# Mean nearest-neighbour distance, density of states near the Fermi level and formation energy in crystals that contain tellurium

Here we collect the mean nearest-neighbour distance, density of states near the Fermi level and formation energy of 8 crystals that contain tellurium. The values come from calculations with LDA, run in Quantum ESPRESSO 7.5. The mean atomic mass is set by the formula of each crystal. The calculations do not affect it.

```
crystal            mean nearest-neighbour distance (Å)  DOS within 0.2 eV of the Fermi level (states/eV per atom)  mean atomic mass (u)  formation energy (eV/atom)
IrTe2 (CdI2 type)                                2.648                                                        0.6                149.14                      -0.189
Cr2TeSe (P4mm)                                   2.437                                                        1.0                 77.64                      -0.090
CaMoTe2Cl (I-4m2)                                2.617                                                        0.8                 85.34                      -0.633
ReWTe2S2 (P-6m2)                                 2.540                                                        0.3                114.89                      -0.207
HfTe2 (CdI2 type)                                2.839                                                        0.3                144.56                      -0.828
TaMoTeS3 (P3m1)                                  2.476                                                        0.6                 83.45                      -0.859
B2TeC (P3m1)                                     1.786                                                        0.3                 40.31                       0.828
RhTe2 (CdI2 type)                                2.634                                                        0.5                119.37                      -0.355
```

There is a trend between the mean nearest-neighbour distance and the mean atomic mass. Crystals with a larger mean nearest-neighbour distance mostly show a higher mean atomic mass. CaMoTe2Cl and ReWTe2S2 go against this trend. CaMoTe2Cl has the larger mean nearest-neighbour distance of the two, 2.617 Å against 2.540 Å. Yet its mean atomic mass is lower: 85.34 u against 114.89 u. Calculations of this kind cannot tell whether each crystal can be made. Some of them are known only on paper.